Unnamed-code calculations at the PBEsol level gave the density of states near the Fermi level, formation energy, mean nearest-neighbour distance and density of the 8 crystals that contain cobalt listed here.

| crystal | DOS within 0.2 eV of the Fermi level (states/eV per atom) | formation energy (eV/atom) | mean nearest-neighbour distance (Å) | density (g/cm³) |
|---|---|---|---|---|
| Th2CoAu3 (P-6m2) | 1.13 | -0.45 | 2.82 | 14.533 |
| ThCo2As2 (P4/nmm) | 0.41 | -0.86 | 2.49 | 10.511 |
| Co2Ni5Pt (P4/mmm) | 1.44 | -0.01 | 2.46 | 11.361 |
| Co8PdRu (P2/m) | 1.24 | 0.10 | 2.43 | 10.043 |
| CoSe (NiAs type) | 0.92 | -0.21 | 2.41 | 8.227 |
| Fe4Co (C2/c) | 1.30 | 0.01 | 2.37 | 9.546 |
| Co3W3Si2GeSn (Pm) | 0.64 | -0.04 | 2.32 | 11.300 |
| In2CoF4 (I4/mmm) | 0.72 | -1.55 | 2.25 | 5.386 |

Th2CoAu3 has the highest density in the table (14.533 g/cm³), and In2CoF4 has the lowest (5.386 g/cm³). The density tends to be higher where the mean nearest-neighbour distance is larger. Co8PdRu runs against this: its mean nearest-neighbour distance is larger than that of Co3W3Si2GeSn (2.43 Å against 2.32 Å), but its density is lower (10.043 g/cm³ against 11.300 g/cm³).